### Crystals that contain chlorine compared by mean nearest-neighbour distances

For 15 crystals that contain chlorine we calculated mean nearest-neighbour distances with PET-OMAD-S, using UPET, and collected the results in the table. The column for mean atomic mass is taken from the formula, not from the calculations.

| crystal | mean nearest-neighbour distance (Å) | mean atomic mass (u) |
|---|---|---|
| Li4H3Cl (Pm-3m) | 2.2452 | 8.3 |
| Li2AsCl (P-6m2) | 2.5196 | 31.1 |
| KNa2Cl3 (Immm) | 2.8249 | 31.9 |
| Li2BrCl (Amm2) | 2.5607 | 32.3 |
| CaCl2 (rutile) | 2.7182 | 37.0 |
| K2TiCl6 (Fm-3m) | 2.5787 | 37.6 |
| Na3As2PCl2 (Fmm2) | 2.5278 | 40.1 |
| Li2ICl (P4/mmm) | 2.7473 | 44.1 |
| Sn2PClO4 (Ama2) | 1.8903 | 46.0 |
| CuCl (zinc blende) | 2.2895 | 49.5 |
| Sr2Cl2O (Cmmm) | 2.6746 | 52.4 |
| K2WCl6 (Fm-3m) | 2.5934 | 52.7 |
| Rb2ZrCl6 (Fm-3m) | 2.7051 | 52.8 |
| Cu2BrCl (P-4m2) | 2.3225 | 60.6 |
| Cs2SnPbBr3Cl3 (Cmmm) | 3.0443 | 93.8 |

The mean atomic masses do not follow the mean nearest-neighbour distances in any recognisable pattern. With a mean nearest-neighbour distance of 2.2452 Å for Li4H3Cl and 2.2895 Å for CuCl, the two are close in mean nearest-neighbour distance. Their mean atomic masses, 8.3 u and 49.5 u, are clearly apart. For the mean nearest-neighbour distance, the two ends of the table are Sn2PClO4 at 1.8903 Å and Cs2SnPbBr3Cl3 at 3.0443 Å.